Table of bulk modulus, Young's modulus and elastic constant C13 for crystals that contain antimony

The following 11 crystals that contain antimony are shown with bulk modulus, Young's modulus and elastic constant C13. The calculations used PET-OMAD-S and were run in UPET. Some of these crystals exist only on paper. Calculations of this kind do not show which ones can be made.

| crystal | structure | bulk modulus (GPa) | Young's modulus (GPa) | C13 (GPa) |
|---|---|---|---|---|
| NaSb3O9 | P6/mmm | 136 | 160.07 | 28 |
| Al2SbAs | R3m | 57 | 79.21 | 32 |
| Al2B2Sb3As | R3m | 68 | 75.66 | 45 |
| Al2Ga2Sb3P | P3m1 | 55 | 73.26 | 28 |
| Ca4In4Sb3As | R3m | 39 | 68.94 | 23 |
| BaHfAg2Sb4 | P4mm | 60 | 65.26 | 45 |
| In2SbP | R-3m | 61 | 61.16 | 47 |
| GaIn3Sb2As2 | P-4m2 | 48 | 60.75 | 38 |
| In3Sb2As | P3m1 | 45 | 53.34 | 26 |
| BaCd2Sb2 | P-3m1 | 40 | 35.04 | 27 |
| InAu2Sb3 | P3m1 | 56 | 16.33 | 45 |

Most pairs of crystals follow one pattern. The one with the higher bulk modulus also has the higher elastic constant C13. An exception is NaSb3O9. It has a higher bulk modulus than InAu2Sb3 (136 GPa and 56 GPa), yet a lower elastic constant C13 (28 GPa and 45 GPa). The elastic constant C13 ranges from 23 GPa for Ca4In4Sb3As to 47 GPa for In2SbP. The bulk modulus of Al2SbAs (57 GPa) is close to that of InAu2Sb3 (56 GPa). The elastic constant C13, though, is 32 GPa for Al2SbAs and 45 GPa for InAu2Sb3.